Crystals that contain nitrogen: computed transverse speed of sound, density and elastic constant C44

We calculated the transverse speed of sound, density and elastic constant C44 of 6 crystals that contain nitrogen. The method was PBE+D3(BJ), and the program was VASP. The results are in the table. Unlike the other columns, the mean atomic mass was not computed. It was derived from the formula.

```
crystal,structure,mean atomic mass (u),transverse speed of sound (km/s),density (g/cm³),C44 (GPa)
InN,wurtzite,64.4,2.8,6.789,46
InN,zinc blende,64.4,2.7,6.779,77
GaN,wurtzite,41.9,4.2,6.035,90
GaN,zinc blende,41.9,4.2,6.032,149
ZnSiN2,P3m1,30.4,4.4,4.805,73
CaMgHN,I4_1md,19.8,4.8,2.537,56
```

Transverse speed of sound and mean atomic mass tended to move in opposite directions. A higher transverse speed of sound usually came with a lower mean atomic mass. The highest transverse speed of sound belonged to CaMgHN. It came to 4.8 km/s. The lowest belonged to InN (zinc blende), at 2.7 km/s.